Results for point defects in crystals that contain selenium: distance to the site's neighbours, substitution energy and change in volume per atom

The following values of distance to the site's neighbours, substitution energy and change in volume per atom were obtained from PBE+D3(BJ) calculations in VASP for 10 point defects in crystals that contain selenium.

| crystal | crystal structure | defect | mean distance to neighbours (Å) | substitution energy (eV) | change in volume (%) |
|---|---|---|---|---|---|
| Ga2In2Se3S | P3m1 | Cl-doped, cell of 32 atoms | 2.64 | 0.621 | 1.516 |
| Mo2Se3S | P3m1 | P-doped, cell of 24 atoms | 2.42 | 1.547 | -0.945 |
| ZrSe2 | CdI2 type | Sc-doped, cell of 27 atoms | 2.69 | -0.023 | -0.919 |
| Nb2W2Te3Se5 | P3m1 | Sb-doped, cell of 36 atoms | 2.77 | 1.208 | -0.524 |
| GeSeS | P3m1 | N-doped, cell of 27 atoms | 1.96 | 2.421 | -1.656 |
| WSeS | P-3m1 | N-doped, +1.5% biaxial strain in the (0001) plane, cell of 24 atoms | 2.02 | 1.751 | -0.440 |
| HfSn2SeS5 | P3m1 | Sb-doped, cell of 36 atoms | 2.97 | 1.422 | 0.620 |
| PtSeS | P-3m1 | Br-doped, cell of 24 atoms | 2.63 | 0.618 | 2.696 |
| Sn2TeSeS2 | P3m1 | I-doped, +1% biaxial strain in the (0001) plane, cell of 24 atoms | 3.09 | -0.879 | 0.809 |
| TiSn2Se6 | P-3m1 | In-doped, cell of 36 atoms | 2.73 | 0.347 | -0.595 |

In most cases, the crystals with a higher substitution energy are those with a smaller distance to the site's neighbours. The tendency does not hold for every pair. For Sb-doped HfSn2SeS5, the substitution energy is higher than for Sc-doped ZrSe2 (1.422 eV and -0.023 eV), but the distance to the site's neighbours is larger (2.97 Å and 2.69 Å). Among these crystals, the distance to the site's neighbours of I-doped Sn2TeSeS2 is the largest, at 3.09 Å. That of N-doped GeSeS is the smallest, at 1.96 Å. Only neutral defects are treated here, and the energies assume that atoms are exchanged with the pure elements.